The band gap, electron affinity and ionisation energy given here for 16 films that contain aluminium are calculated values, obtained with HSE06@PBE in GPAW. The geometries were taken from an earlier relaxation with PBEsol.

| crystal | crystal structure | film | band gap (eV) | electron affinity (eV) | ionisation energy (eV) |
|---|---|---|---|---|---|
| AlBAsN(11-20) | R3m | 6.5 Å | 1.978 | 3.40 | 5.38 |
| Al3SbAsP(010) | Cm | 6.1 Å | 0.762 | 4.90 | 5.66 |
| AlInAsP(11-20) | R3m | 8.1 Å | 1.917 | 3.75 | 5.67 |
| AlIn2P3(010) | Imm2 | 18.2 Å | 1.873 | 3.83 | 5.70 |
| Al2GaAsP2(010) | – | 12 Å, As at the surface | 1.772 | 3.94 | 5.71 |
| AlAs(110) | zinc blende | 18.1 Å | 1.565 | 4.18 | 5.74 |
| AlGa3As2P2(010) | Cm | 3.9 Å | 2.465 | 3.45 | 5.91 |
| AlGa2P3(100) | I-4m2 | 7.7 Å | 1.996 | 3.96 | 5.96 |
| Al5As3P2(100) | Imm2 | 7.9 Å | 1.947 | 4.01 | 5.96 |
| AlN(110) | zinc blende | 18.6 Å | 4.093 | 2.53 | 6.63 |
| Al3GaS6(010) | Cm | 5.4 Å | 2.866 | 3.77 | 6.63 |
| Li3Al2GaO6(010) | C2/m | 4.3 Å | 4.052 | 2.69 | 6.74 |
| LiAlO2(11-20) | R-3m | 7.0 Å | 4.914 | 2.03 | 6.95 |
| Al2O3(0001) | – | 11 Å, Al at the surface | 6.565 | 1.38 | 7.94 |
| NbAlO4(001) | C2/m | 6.2 Å | 5.746 | 2.35 | 8.10 |
| AlPO4(100) | I-4 | 7.6 Å | 5.598 | 4.18 | 9.77 |

A general tendency is observed for the band gap to fall as the electron affinity rises. The tendency is not followed by AlPO4(100) and AlBAsN(11-20). Although the electron affinity of AlPO4(100) is larger (4.18 eV against 3.40 eV), its band gap is larger than that of AlBAsN(11-20) (5.598 eV against 1.978 eV). Values of electron affinity extend from 1.38 eV, calculated for Al2O3(0001), up to 4.90 eV, calculated for Al3SbAsP(010).